### Results for crystals that contain carbon: bulk modulus and Young's modulus

The following table gives the bulk modulus and Young's modulus of 15 crystals that contain carbon. Every value in it was calculated with PET-OMat-S in UPET.

| crystal | structure | bulk modulus (GPa) | Young's modulus (GPa) |
|---|---|---|---|
| LaC2 | I4/mmm | 90.0 | 82 |
| Si4Ge4SnPbC2 | Cm | 75.9 | 99 |
| CdGeB2C | Pmn2_1 | 89.5 | 112 |
| Si3Sn5C4 | Pm | 85.7 | 129 |
| Si5SnC4 | Cm | 107.7 | 148 |
| Si3SnC2 | Cm | 120.6 | 204 |
| Cd2Fe3Co3C2 | P4mm | 174.9 | 208 |
| TiNbPC | R3m | 191.6 | 282 |
| Ti8Al2C3N3 | P3m1 | 178.1 | 311 |
| HfTa3CN3 | Amm2 | 296.1 | 317 |
| Hf4CN2 | Cmme | 212.9 | 320 |
| TaNb5C5 | Cm | 235.3 | 362 |
| TaC | NiAs type | 279.4 | 364 |
| Ta2NbCN2 | Ima2 | 291.5 | 423 |
| Hf2Ta3C5 | Immm | 277.3 | 459 |

I find the highest Young's modulus for Hf2Ta3C5, at 459 GPa, and the lowest for LaC2, at 82 GPa. As a rough rule, the higher the Young's modulus, the higher the bulk modulus, with some exceptions. I would point to Hf2Ta3C5 and HfTa3CN3 as a case that goes against this. Although Hf2Ta3C5 has the higher Young's modulus (459 GPa, compared with 317 GPa), its bulk modulus (277.3 GPa) is lower than that of HfTa3CN3 (296.1 GPa). Among the 5 crystals that contain tantalum, the Young's modulus averages 385 GPa. Among the others it averages 190 GPa. For Ti8Al2C3N3 and HfTa3CN3 the Young's modulus is nearly the same, 311 GPa and 317 GPa, whereas the bulk modulus is clearly different, 178.1 GPa and 296.1 GPa.